This section turns to 11 crystals that contain titanium, whose maximum atomic spin moments were computed with PBE as implemented in VASP and are listed in the table that follows. The column of mean atomic masses stands apart from the rest, as these values follow from the formula rather than from the calculations.

| crystal | structure | max. spin moment of an atom (μB) | mean atomic mass (u) |
|---|---|---|---|
| Ti4CrFe2Ir | R3m | 0.37 | 68.4 |
| Hf2Ti2Mn5Ni3 | P6_3/mmc | 1.47 | 75.3 |
| ZrTi2VO8 | C222 | 0.89 | 30.5 |
| Ti2FeCo | P4/mmm | 0.84 | 52.6 |
| TiV3O8 | Pmmm | 1.08 | 27.4 |
| Ti9Co2P4 | P4/mbm | 0.00 | 44.8 |
| TiAlCoPt | Pmmm | 0.90 | 82.2 |
| Ti2GaFeCo2 | Cmcm | 1.82 | 56.5 |
| TiVB | Pnma | 0.00 | 36.5 |
| LaLu2TiO6 | P3m1 | 0.87 | 63.3 |
| Ti2Nb3VN6 | Cm | 0.42 | 42.5 |

In this table, the mean atomic mass and the maximum atomic spin moment do not appear to be related in any clear way.